### Calculated density and mean nearest-neighbour distance for crystals that contain indium

We calculated the density and mean nearest-neighbour distance of 12 crystals that contain indium with LDA. The calculations were run in SIESTA 5.4.2, and the results are collected in the table below. The mean atomic mass is given from the formula of each crystal. No calculation of the structure enters it.

```
crystal                density (g/cm³)  mean atomic mass (u)  mean nearest-neighbour distance (Å)
In2CuBi2 (I4mm)                  9.878                   142                               3.0067
InTe (C2/m)                      6.845                   121                               2.8481
InAg6Pb (P4/mmm)                11.120                   121                               2.9064
InCdSbS (R3m)                    5.440                    95                               2.5988
Al2In6Sb2As5P (Imm2)             5.237                    87                               2.5364
Li2InPb (Heusler)                7.198                    84                               2.9304
In4AsP3 (P-43m)                  5.074                    78                               2.5478
YSc3In2P5N (C2/m)                4.713                    52                               2.4638
LiInSi (half-Heusler)            4.276                    50                               2.6636
InBN2 (R32)                      5.221                    38                               1.6213
Al2GaInN4 (Cm)                   5.239                    37                               1.9167
InB3N4 (C2/m)                    4.089                    25                               1.5255
```

- The largest mean nearest-neighbour distance in the table belongs to In2CuBi2 (3.0067 Å). The smallest mean nearest-neighbour distance belongs to InB3N4 (1.5255 Å).
- Broadly, the mean atomic mass follows the mean nearest-neighbour distance: a larger mean nearest-neighbour distance mostly goes with a higher mean atomic mass.
- One exception is LiInSi. Its mean nearest-neighbour distance is larger than that of Al2In6Sb2As5P (2.6636 Å against 2.5364 Å), yet its mean atomic mass is lower (50 u against 87 u).